Table 1 gives calculated values of density, minimum direct gap, mean nearest-neighbour distance and minimum optical phonon frequency for 16 crystals that contain strontium. The calculations used PBEsol and were run in the unnamed plane-wave code.

| crystal | structure | density (g/cm³) | minimum direct gap (eV) | mean nearest-neighbour distance (Å) | min. optical phonon at Γ (cm⁻¹) |
|---|---|---|---|---|---|
| SrZr2PbO6 | I-42m | 6.892 | 3.39 | 2.191 | −92.12 |
| SrTi2PbO6 | P4/mmm | 6.782 | 2.06 | 2.109 | −124.72 |
| BaSrO4 | Cmmm | 5.358 | 2.40 | 1.851 | −131.25 |
| BaSrHfTiO6 | P4/nmm | 6.894 | 1.85 | 2.147 | −231.65 |
| Sr2ZnBiP | P2_1/m | 5.330 | 0.27 | 2.621 | 38.40 |
| BaSrMg4Sb4 | P2/m | 4.389 | 0.83 | 2.973 | 64.95 |
| SrMoO4 | I4_1/a | 4.770 | 3.72 | 1.906 | 90.50 |
| SrHf2PbO6 | I-42m | 9.112 | 3.42 | 2.181 | −84.87 |
| SrCaO2 | P-3m1 | 4.423 | 3.28 | 2.459 | 80.39 |
| Sr2TaBiO6 | Pmm2 | 6.597 | 2.12 | 2.084 | −83.96 |
| BaSrZr2O6 | I-42m | 5.917 | 3.56 | 2.209 | −56.51 |
| BaSrTe2 | R-3m | 5.130 | 2.02 | 3.360 | 80.00 |
| SrCaTi2O6 | I-42m | 4.652 | 2.25 | 2.057 | −87.80 |
| SrCaH4 | Pmn2_1 | 2.840 | 3.54 | 2.335 | 93.34 |
| SrHf2PbO6 | P4mm | 8.861 | 3.35 | 2.149 | −72.11 |
| KSrCO3F | P-6m2 | 3.078 | 4.19 | 1.824 | 59.97 |

In most cases, a higher density goes with a lower minimum optical phonon frequency. SrHf2PbO6 (P4mm) runs against this tendency when compared with BaSrO4. Its density is higher, with 8.861 g/cm³ as opposed to 5.358 g/cm³. Its minimum optical phonon frequency, however, is higher, with −72.11 cm⁻¹ as opposed to −131.25 cm⁻¹. Across the table, the density is highest for SrHf2PbO6 (I-42m) and lowest for SrCaH4. The two values are 9.112 g/cm³ and 2.840 g/cm³. In the table, a negative phonon frequency denotes an imaginary frequency. Such a frequency shows that the structure is not stable in this form. Calculations of this kind do not show whether all of these crystals can be made. Some of them exist only on paper.